### The surface energy, work function, mean nearest-neighbour distance and density of states near the Fermi level of films with (110) faces

In this section we look at 8 films with (110) faces, whose surface energy, work function, mean nearest-neighbour distance and density of states near the Fermi level were calculated with r2SCAN in VASP 6.6.1 and are given in the table below.

```
crystal          crystal structure    film  surface energy (J/m²)  work function (eV)  mean nearest-neighbour distance (Å)  DOS within 0.2 eV of the Fermi level (states/eV per atom)
LaSe(110)                rock salt  10.6 Å                    1.0                 2.3                               2.9861                                                       0.75
ZrTi2CN2(110)                 I4mm   8.7 Å                    1.5                 2.8                               2.0793                                                       0.26
Th(110)                        fcc   5.3 Å                    1.3                 3.0                               3.4462                                                       1.84
TiCu2AgW(110)                 I4mm   5.7 Å                    2.0                 4.2                               2.6078                                                       1.16
ZrAu2(110)                  I4/mmm  10.0 Å                    1.2                 4.4                               2.8830                                                       0.43
TiTaSi2Ge2(110)               F222   6.3 Å                    1.7                 4.7                               2.4630                                                       0.47
Al3NiPtRh(110)                P4mm   6.2 Å                    1.6                 4.9                               2.5070                                                       0.45
BeNi(110)                CsCl type   5.5 Å                    2.5                 5.1                               2.2163                                                       0.41
```

The table suggests that the density of states near the Fermi level generally follows the mean nearest-neighbour distance: crystals whose mean nearest-neighbour distance is larger mostly have a density of states near the Fermi level that is higher too. The tendency does not hold for ZrAu2(110) and TiTaSi2Ge2(110). With a larger mean nearest-neighbour distance (2.8830 Å against 2.4630 Å), ZrAu2(110) still has a lower density of states near the Fermi level (0.43 states/eV per atom against 0.47 states/eV per atom).